Results for crystals that contain tellurium: formation energies

The values in the table come from PBE+D3(BJ) calculations in GPAW 26.7.0 and give the formation energies of 9 crystals that contain tellurium. The mean atomic mass in the table is not a result of the calculations but follows from the formula.

```
crystal       structure  formation energy (eV/atom)  mean atomic mass (u)
ZrHfTiTe6          P3m1                      -0.799                 120.4
ScAsTe2Se2        P-6m2                      -0.507                  88.8
Mg2Sb2Te5         P-3m1                      -0.436                 103.3
GaInTeSe         P6_3mc                      -0.347                  97.8
NbPt2Te6           C2/m                      -0.265                 138.7
Bi4AsTe4Br         C2/m                      -0.231                 150.1
BiSb7Te12           R3m                      -0.137                 129.6
Bi2Sb4Te7Se2         Cm                      -0.183                 130.4
Re2WMoTe8            Pm                      -0.085                 139.4
```

Where the mean atomic mass is higher, the formation energy is mostly higher too. The tendency does not hold for ZrHfTiTe6 and GaInTeSe. With 120.4 u against 97.8 u, ZrHfTiTe6 has the higher mean atomic mass, yet its formation energy is lower: -0.799 eV/atom against -0.347 eV/atom. For the crystals that contain bismuth, 3 in number, the mean formation energy is -0.184 eV/atom, while the remaining crystals average -0.407 eV/atom.